Below are calculated values of the band gaps for 11 crystals that contain bromine, obtained with PBE in FLEUR. All structures were relaxed with r2SCAN before these calculations. Unlike the other columns, the mean atomic mass comes straight from the chemical formula and was not calculated.

| crystal | structure | band gap (eV) | mean atomic mass (u) |
|---|---|---|---|
| CsBr | CsCl type | 4.423 | 106 |
| Ca4IBr7 | Cm | 3.988 | 71 |
| LaBr3 | P6_3/m | 3.035 | 95 |
| Pb4IBr7 | Cm | 2.479 | 126 |
| TlBr | Cmcm | 2.122 | 142 |
| InCdS2Br | C2/m | 1.443 | 74 |
| K3BrO | Pm-3m | 0.949 | 43 |
| TiBr2 | fluorite | 0.875 | 69 |
| AgBr | rock salt | 0.677 | 94 |
| Cd2AsBr | P-6m2 | 0.000 | 95 |
| AuBr | rock salt | 0.000 | 138 |

No consistent trend links the band gap to the mean atomic mass in these data.